## Density of states near the Fermi level, minimum optical phonon frequency, maximum zone-centre phonon frequency without LO shift and density in a set of crystals that contain oxygen

This table reports calculated density of states near the Fermi level, minimum optical phonon frequency, maximum zone-centre phonon frequency without LO shift and density for 12 crystals that contain oxygen. The calculations were made with HISS in the unnamed plane-wave code.

| crystal | structure | DOS within 0.2 eV of the Fermi level (states/eV per atom) | min. optical phonon at Γ (cm⁻¹) | max. phonon at Γ, no LO shift (cm⁻¹) | density (g/cm³) |
|---|---|---|---|---|---|
| Mg2Sc6O | Fm-3m | 0.69 | 50.4 | 334.3 | 2.93 |
| Y3ScO | Pm-3m | 1.07 | 146.3 | 295.5 | 4.61 |
| Y3AlO | Pm-3m | 0.53 | 158.5 | 420.5 | 4.91 |
| Y3GaO | Pm-3m | 0.52 | 106.6 | 437.1 | 5.70 |
| TaAl2N3O | Immm | 0.04 | −517.5 | 1091.5 | 5.90 |
| Ti3AsO2 | P-3m1 | 0.55 | 119.1 | 439.0 | 5.96 |
| Y3InO | Pm-3m | 0.55 | 115.9 | 389.7 | 6.10 |
| Ti3SbO2 | P-3m1 | 0.49 | 37.1 | 476.2 | 6.57 |
| CoNiO2 | R-3m | 0.07 | 207.3 | 819.1 | 6.64 |
| NiAgO2 | R-3m | 0.27 | −1451.7 | 618.1 | 7.23 |
| RuO2 | rutile | 0.09 | 206.5 | 797.9 | 7.25 |
| CoPtO2 | R-3m | 0.05 | 174.8 | 812.6 | 11.79 |

The density ranges from 2.93 g/cm³ for Mg2Sc6O to 11.79 g/cm³ for CoPtO2. As a tendency, the maximum zone-centre phonon frequency without LO shift and the density rise together: the crystals whose maximum zone-centre phonon frequency without LO shift is higher are mostly those whose density is higher.

The tendency does not hold for TaAl2N3O and NiAgO2. The maximum zone-centre phonon frequency without LO shift is 1091.5 cm⁻¹ for TaAl2N3O and 618.1 cm⁻¹ for NiAgO2, so it is higher for TaAl2N3O, whereas the density of TaAl2N3O (5.90 g/cm³) is lower than that of NiAgO2 (7.23 g/cm³). With a maximum zone-centre phonon frequency without LO shift of 819.1 cm⁻¹, CoNiO2 is close to CoPtO2 at 812.6 cm⁻¹. Their densities, 6.64 g/cm³ and 11.79 g/cm³, are clearly different. The phonon frequencies are tabulated below. By the usual convention, a negative value marks an imaginary frequency, which indicates that the structure is not stable in this arrangement.